For 12 crystals that contain rubidium, the volume per atom and density were calculated with PBE using VASP 6.6.1. The results are collected in the following table. The mean atomic mass listed in the table is not a calculated result. It follows directly from the chemical formula.

| crystal | structure | volume per atom (Å³) | density (g/cm³) | mean atomic mass (u) |
|---|---|---|---|---|
| RbGeN | P4/nmm | 29.21 | 3.261 | 57.4 |
| RbNa3Te2 | P-6m2 | 31.59 | 3.589 | 68.3 |
| RbCu | WC type | 43.90 | 2.818 | 74.5 |
| Rb2Zn | P6/mmm | 53.20 | 2.459 | 78.8 |
| Rb4BaSe3 | P-6m2 | 50.37 | 2.951 | 89.5 |
| Rb4ErP | F-43m | 48.55 | 3.079 | 90.0 |
| Rb4ZnSb2 | P4/mmm | 48.15 | 3.206 | 93.0 |
| Rb3Sn | Cu3Au type | 53.26 | 2.924 | 93.8 |
| Cs2Rb | cubic Laves | 112.50 | 1.728 | 117.1 |
| RbHg | WC type | 50.92 | 4.664 | 143.0 |
| RbW2 | P6/mmm | 31.93 | 7.855 | 151.0 |
| RbBi3 | P6/mmm | 35.06 | 8.435 | 178.1 |

A higher density generally goes together with a smaller volume per atom in this table. Comparing RbHg with RbCu gives a counterexample. The density is higher for RbHg (4.664 g/cm³ against 2.818 g/cm³), while the volume per atom is larger (50.92 Å³ against 43.90 Å³).

RbHg has more room per atom than RbCu, yet it is denser. The reason is the average atomic mass, 143.0 u for RbHg and 74.5 u for RbCu, which outweighs the difference in volume. The volume per atom ranges from 29.21 Å³ for RbGeN to 112.50 Å³ for Cs2Rb.